# Computed density and elastic constant C44 of selected crystals of space group P6_3/mmc

This table gives density and elastic constant C44 for 12 crystals of space group P6_3/mmc. None of these values are measured. They come from MACE-MPA-0 calculations carried out in MACE 0.3.16.

| crystal | density (g/cm³) | C44 (GPa) |
|---|---|---|
| Ti4Al3C6 | 4.1 | 143.1 |
| MgCu2Si | 5.2 | 0.4 |
| SrCuN | 5.9 | 43.0 |
| Zr4AlN3 | 6.3 | 112.0 |
| RbAuTe2 | 6.7 | 6.3 |
| MnGaFe | 7.8 | 40.1 |
| LaTiPb | 8.4 | 34.2 |
| Hf4Al3C6 | 9.2 | 151.2 |
| BeReN2 | 11.1 | 19.6 |
| TaC | 12.2 | 110.8 |
| Cu3Ir | 12.6 | 39.5 |
| CoIrGe | 13.7 | 65.1 |

Looking at the elastic constant C44 column, the largest value is 151.2 GPa for Hf4Al3C6 and the smallest is 0.4 GPa for MgCu2Si. The elastic constant C44 and the density do not appear to be related in any clear way for these crystals.